Table of maximum atomic spin moment and lattice parameter a for crystals of the CsCl type

We use VASP to calculate, with PBEsol, the maximum atomic spin moment and lattice parameter a of 12 crystals of the CsCl type. The table collects the results.

| crystal | max. spin moment of an atom (μB) | a (Å) |
|---|---|---|
| CrFe | 1.18 | 2.79 |
| ZnCo | 0.65 | 2.83 |
| MnRu | 2.91 | 2.95 |
| MnPt | 3.84 | 3.08 |
| ZrCo | 0.48 | 3.14 |
| TiAg | 0.70 | 3.23 |
| HfV | 1.36 | 3.26 |
| GdZn | 6.94 | 3.54 |
| GdAg | 6.83 | 3.61 |
| CaMn | 3.73 | 3.61 |
| GdIn | 6.85 | 3.74 |
| LaSm | 5.63 | 4.07 |

We find the largest lattice parameter a for LaSm, at 4.07 Å, and the smallest lattice parameter a for CrFe, at 2.79 Å. On the whole, the crystals with the larger lattice parameter a also have the larger maximum atomic spin moment. The tendency fails for ZrCo against CrFe: the lattice parameter a of ZrCo is larger (3.14 Å versus 2.79 Å), and still its maximum atomic spin moment is smaller (0.48 μB versus 1.18 μB). On average, the lattice parameter a is 3.63 Å for the 3 crystals that contain gadolinium and 3.22 Å for the others.